### Table: density, formation energy, volume per atom and net spin moment per atom of crystals of space group Imm2

Here are density, formation energy, volume per atom and net spin moment per atom for 6 crystals of space group Imm2. None of these are measured. They were calculated with r2SCAN in VASP.

| crystal | density (g/cm³) | formation energy (eV/atom) | volume per atom (Å³) | net moment per atom (μB) |
|---|---|---|---|---|
| BaSrRu2O6 | 6.89 | -2.06 | 12.607 | 0.40 |
| Nb2VSnO8 | 5.74 | -2.59 | 11.663 | 0.23 |
| HfGa2Cu2SnO8 | 7.09 | -1.82 | 11.575 | 0.03 |
| HfTi2MoO8 | 6.16 | -3.13 | 11.192 | 0.17 |
| LaTiAl2O6 | 5.49 | -3.33 | 10.188 | 0.10 |
| HfTi2TaO8 | 7.09 | -3.39 | 11.390 | 0.08 |

Volume per atom and formation energy tend to go together. Where the volume per atom is larger, the formation energy is usually higher too. BaSrRu2O6 and HfGa2Cu2SnO8 are one exception. The volume per atom of BaSrRu2O6 is larger (12.607 Å³ against 11.575 Å³). But its formation energy is lower (-2.06 eV/atom against -1.82 eV/atom). BaSrRu2O6 has the largest volume per atom, at 12.607 Å³. LaTiAl2O6 has the smallest, at 10.188 Å³. Group the crystals. 3 of them contain titanium, with a mean volume per atom of 10.923 Å³. The others give a mean of 11.948 Å³. These calculations do not show whether all of these crystals can be made. Some exist only on paper.